The following table gives band gaps for 7 crystals of space group I-4m2. The values were obtained with SCAN, as implemented in VASP. Structural relaxation was done separately, with PBE, before these calculations. Only the chemical formula is needed for the mean atomic mass, so it is not a result of the calculations.

| crystal | mean atomic mass (u) | band gap (eV) |
|---|---|---|
| MnS | 43.50 | 2.011 |
| MnO | 35.47 | 0.454 |
| Si2Ge3Pb | 80.21 | 0.000 |
| HfCoNiSi2 | 70.46 | 0.000 |
| TiIrO4 | 50.68 | 0.000 |
| MnTe | 91.27 | 1.852 |
| MnSe | 66.95 | 2.155 |

Along MnO 0.454 eV, MnS 2.011 eV, MnSe 2.155 eV, MnTe 1.852 eV, where a single element moves down its group, the band gap goes up at some steps and down at others. Within this set, knowing the band gap of a crystal says little about its mean atomic mass. Crystals that contain manganese, 4 in this table, reach a mean band gap of 1.618 eV. The remaining crystals have a mean of 0.000 eV.